In the following table, 6 crystals of space group P3m1 that contain selenium are compared by their formation energy, lattice parameter a, minimum direct gap and density. These values come from calculations with rev-vdW-DF2 in Quantum ESPRESSO.

```
crystal	formation energy (eV/atom)	a (Å)	minimum direct gap (eV)	density (g/cm³)
Sc3GeSbSe7	-1.15	3.9112	0.9	5.0
W4Te2Se3S3	-0.52	3.3076	0.9	8.8
W3MoTeSe7	-0.50	3.3317	1.0	8.7
Pt2SnSe3S3	-0.38	3.7003	0.8	7.3
WMo2Te4Se2	-0.32	3.4528	0.6	7.8
Ge2BiSbSe5	-0.25	4.0551	0.2	6.3
```

- Among these crystals, the lattice parameter a is largest for Ge2BiSbSe5 (4.0551 Å) and smallest for W4Te2Se3S3 (3.3076 Å).
- When the crystals are compared, those with a larger lattice parameter a usually show a lower density, though there may be exceptions.
- Ge2BiSbSe5 departs from this tendency: its lattice parameter a is larger than that of Sc3GeSbSe7 (4.0551 Å against 3.9112 Å), yet its density is higher (6.3 g/cm³ against 5.0 g/cm³).
- If the table is split, the 3 crystals that contain tellurium give a mean lattice parameter a of 3.3640 Å, and the remaining crystals give 3.8889 Å.